**Maximum shift of a host atom and maximum atomic spin moment of point defects in crystals that contain arsenic**

The table gives calculated values of the maximum shift of a host atom and maximum atomic spin moment for 6 point defects in crystals that contain arsenic. The calculations were done in VASP with PBEsol.

| crystal | crystal structure | defect | max. shift of a host atom (Å) | max. spin moment of an atom (μB) |
|---|---|---|---|---|
| Ca2AsCl | P3m1 | Cl vacancy, cell of 35 atoms | 0.065 | 0.03 |
| CeNiAs | P6_3/mmc | Ce vacancy, cell of 23 atoms | 0.073 | 0.47 |
| KMnAs | P4/nmm | O interstitial, cell of 25 atoms | 0.162 | 3.44 |
| Al4As3P | P-43m | Al-on-P antisite, cell of 64 atoms | 0.164 | 0.15 |
| SrFe2As2 | I4/mmm | As-on-Fe antisite, cell of 25 atoms | 0.285 | 0.87 |
| K5SnAs3 | P2_1/c | As vacancy (6-fold site), cell of 35 atoms | 0.350 | 0.09 |

The As vacancy in K5SnAs3 has the largest maximum shift of a host atom in the table (0.350 Å), while the smallest maximum shift of a host atom belongs to the Cl vacancy in Ca2AsCl (0.065 Å). For this set of crystals, the maximum shift of a host atom does not follow the maximum atomic spin moment in any obvious way.